**Calculated density, mean nearest-neighbour distance, maximum zone-centre phonon frequency without LO shift and minimum optical phonon frequency of crystals that contain lead**

The density, mean nearest-neighbour distance, maximum zone-centre phonon frequency without LO shift and minimum optical phonon frequency given here for 17 crystals that contain lead were obtained by calculation, with PET-MAD-S 1.6 as the method and UPET as the code.

| crystal | structure | density (g/cm³) | mean nearest-neighbour distance (Å) | max. phonon at Γ, no LO shift (cm⁻¹) | min. optical phonon at Γ (cm⁻¹) |
|---|---|---|---|---|---|
| MgCdPb2O6 | R3 | 8.2 | 2.132 | 571 | 98.80 |
| CaPbF4 | P2_1/m | 6.2 | 2.345 | 373 | 56.79 |
| Ba2SrPbO | P4/mmm | 6.2 | 2.899 | 212 | 53.82 |
| SiPbP2 | I-42d | 5.4 | 2.425 | 490 | 42.23 |
| Be2PbP2 | P-3m1 | 5.6 | 2.387 | 485 | 41.44 |
| Pb3TeSeS | P3m1 | 7.8 | 3.082 | 184 | 35.07 |
| Si7Pb3 | R3m | 5.2 | 2.484 | 474 | 31.89 |
| CdPbTe2 | Pmn2_1 | 7.3 | 3.043 | 125 | 27.63 |
| YTaPb2F12 | C222 | 6.5 | 2.113 | 620 | -25.83 |
| Sn4PbSe5 | I4/mmm | 6.4 | 3.001 | 149 | -46.46 |
| SnPb2Se3 | Immm | 7.4 | 3.050 | 126 | -75.38 |
| HfPb2Se4 | I4/mmm | 7.4 | 2.672 | 235 | -81.99 |
| Sn2Pb3Te3Se2 | I4mm | 7.2 | 3.079 | 138 | -89.04 |
| ScPb2PSe6 | Fm-3m | 6.3 | 2.658 | 251 | -109.34 |
| Li2SnPbI6 | P4/mmm | 3.7 | 3.371 | 128 | -163.53 |
| Pb4CI4 | I4/mmm | 7.8 | 2.989 | 312 | -204.41 |
| CdPbH4 | P4/mmm | 7.3 | 2.244 | 1043 | -567.21 |

Within this set of crystals, the minimum optical phonon frequency does not depend on the density in any evident manner.

Frequencies in the table that carry a negative sign are imaginary frequencies, and their presence shows that this form of the structure is not stable. It should be kept in mind that these results do not show whether the crystals can all be made, as some are purely theoretical.